Calculated minimum direct gaps of crystals that contain strontium

The values of minimum direct gaps in this table are calculated, not measured. They come from PBEsol runs in GPAW for 10 crystals that contain strontium. All calculations start from structures that had been relaxed with r2SCAN. The mean atomic mass is given for reference. It follows from the formula alone.

| crystal | structure | mean atomic mass (u) | minimum direct gap (eV) |
|---|---|---|---|
| SrCaTi2O6 | Imm2 | 31.9 | 2.23 |
| SrZrAl2O6 | P4/mmm | 32.9 | 2.28 |
| SrCaZr2O6 | Imm2 | 40.6 | 3.68 |
| Sr2ZrTiO6 | P4/mmm | 41.0 | 2.12 |
| SrTi2PbO6 | P4/mmm | 48.7 | 2.03 |
| Sr2HfTiO6 | Pmm2 | 49.8 | 2.61 |
| Sr2Cl2O | Cmmm | 52.4 | 3.74 |
| Sr2TiPbO6 | P4/mmm | 52.6 | 1.10 |
| Sr2I2O | Cmmm | 89.0 | 2.61 |
| SrCaTe2 | R-3m | 95.7 | 2.52 |

No clear link between minimum direct gap and mean atomic mass appears here. The minimum direct gap ranges from 1.10 eV for Sr2TiPbO6 to 3.74 eV for Sr2Cl2O. The mean minimum direct gap is 2.02 eV for the 5 crystals that contain titanium. It is 2.97 eV for the remaining ones. Some of these crystals exist only on paper. The calculations do not tell which of them can be made.